The following table gives calculated density, elastic constant C33, elastic constant C13 and elastic constant C12 for 9 crystals that contain aluminium. The calculations used LDA and were carried out with GPAW.

```json
[
  {"crystal": "Al3Sb2As (I-4m2)", "density (g/cm³)": 4.209, "C33 (GPa)": 88.3, "C13 (GPa)": 44, "C12 (GPa)": 24.2},
  {"crystal": "Al3GaSb4 (P-4m2)", "density (g/cm³)": 4.699, "C33 (GPa)": 85.7, "C13 (GPa)": 43, "C12 (GPa)": 24.3},
  {"crystal": "Al3InSb4 (P-4m2)", "density (g/cm³)": 4.810, "C33 (GPa)": 79.4, "C13 (GPa)": 42, "C12 (GPa)": 24.8},
  {"crystal": "GaAlAs2 (P-4m2)", "density (g/cm³)": 4.578, "C33 (GPa)": 114.5, "C13 (GPa)": 56, "C12 (GPa)": 30.8},
  {"crystal": "Al2InSb3 (P3m1)", "density (g/cm³)": 4.947, "C33 (GPa)": 97.6, "C13 (GPa)": 26, "C12 (GPa)": 31.7},
  {"crystal": "ScAlSe3 (P3m1)", "density (g/cm³)": 4.417, "C33 (GPa)": 54.8, "C13 (GPa)": 18, "C12 (GPa)": 32.3},
  {"crystal": "AlIn2SbAs2 (P3m1)", "density (g/cm³)": 5.323, "C33 (GPa)": 112.8, "C13 (GPa)": 34, "C12 (GPa)": 41.6},
  {"crystal": "AlGa2As3 (P3m1)", "density (g/cm³)": 4.846, "C33 (GPa)": 150.3, "C13 (GPa)": 39, "C12 (GPa)": 47.7},
  {"crystal": "ScAlBi2O6 (R3)", "density (g/cm³)": 8.200, "C33 (GPa)": 181.1, "C13 (GPa)": 66, "C12 (GPa)": 138.2}
]
```

As a tendency, the elastic constant C12 is higher for crystals whose density is higher. One case that departs from this is Al3InSb4, whose density of 4.810 g/cm³ exceeds the 4.417 g/cm³ of ScAlSe3, while its elastic constant C12 of 24.8 GPa is lower than the 32.3 GPa of ScAlSe3. Of the crystals listed, ScAlBi2O6 has the highest density (8.200 g/cm³) and Al3Sb2As the lowest (4.209 g/cm³).